**Calculated net spin moment per atom and density of states near the Fermi level of films that contain copper**

Listed are 6 films that contain copper with their net spin moment per atom and density of states near the Fermi level, as calculated with r2SCAN in VASP. The calculations use structures relaxed earlier with PBE.

| crystal | crystal structure | film | net moment per atom (μB) | DOS within 0.2 eV of the Fermi level (states/eV per atom) |
|---|---|---|---|---|
| CoNiCu(010) | Imm2 | 9.0 Å | 0.87 | 0.823 |
| Al2CoCuRu2(100) | Cmmm | 8.2 Å | 0.47 | 0.814 |
| Co3Cu2(001) | Immm | 12.6 Å | 1.08 | 0.804 |
| Co2Cu4Ag(100) | C2/m | 5.3 Å | 0.57 | 0.580 |
| AlCoCu(110) | half-Heusler | 3.9 Å | 0.45 | 0.554 |
| Na2CuO2(010) | Immm | 6.8 Å | 0.20 | 0.141 |

Of the crystals listed, CoNiCu(010) has the highest density of states near the Fermi level (0.823 states/eV per atom) and Na2CuO2(010) the lowest density of states near the Fermi level (0.141 states/eV per atom). In most cases the net spin moment per atom is larger where the density of states near the Fermi level is higher.

CoNiCu(010) departs from this: its density of states near the Fermi level is higher than that of Co3Cu2(001) (0.823 states/eV per atom against 0.804 states/eV per atom), yet its net spin moment per atom is smaller (0.87 μB against 1.08 μB). The density of states near the Fermi level of Al2CoCuRu2(100) (0.814 states/eV per atom) is close to that of Co3Cu2(001) (0.804 states/eV per atom), while the net spin moment per atom is 0.47 μB and 1.08 μB respectively.